### Crystals of space group Cmcm that contain sulfur: maximum zone-centre phonon frequency without LO shift, mean nearest-neighbour distance, density and effective electron mass

The numbers below are calculated, not measured. They give maximum zone-centre phonon frequency without LO shift, mean nearest-neighbour distance, density and effective electron mass for 7 crystals of space group Cmcm that contain sulfur, from PBEsol runs in VASP.

```
crystal	max. phonon at Γ, no LO shift (cm⁻¹)	mean nearest-neighbour distance (Å)	density (g/cm³)	electron mass (mₑ)
KCuS2	405	2.4410	2.419	0.637
Li2SO4	1154	1.6317	2.689	0.662
Na2SO4	1150	1.7271	2.702	0.523
CsCuS2	401	2.5035	3.188	0.948
BaSO4	1077	1.6863	3.885	0.500
LiAgS	415	2.3866	4.457	0.344
AgAuS	301	2.3867	9.377	0.111
```

CsCuS2 has the largest mean nearest-neighbour distance, at 2.5035 Å. Li2SO4 has the smallest, at 1.6317 Å. If you sort by maximum zone-centre phonon frequency without LO shift, the mean nearest-neighbour distance mostly drops as you go. A higher maximum zone-centre phonon frequency without LO shift tends to mean a smaller mean nearest-neighbour distance. The trend breaks for KCuS2 and AgAuS. Their maximum zone-centre phonon frequencies without LO shift are 405 cm⁻¹ and 301 cm⁻¹, their mean nearest-neighbour distances 2.4410 Å and 2.3867 Å. So KCuS2 has the higher maximum zone-centre phonon frequency without LO shift but a larger mean nearest-neighbour distance.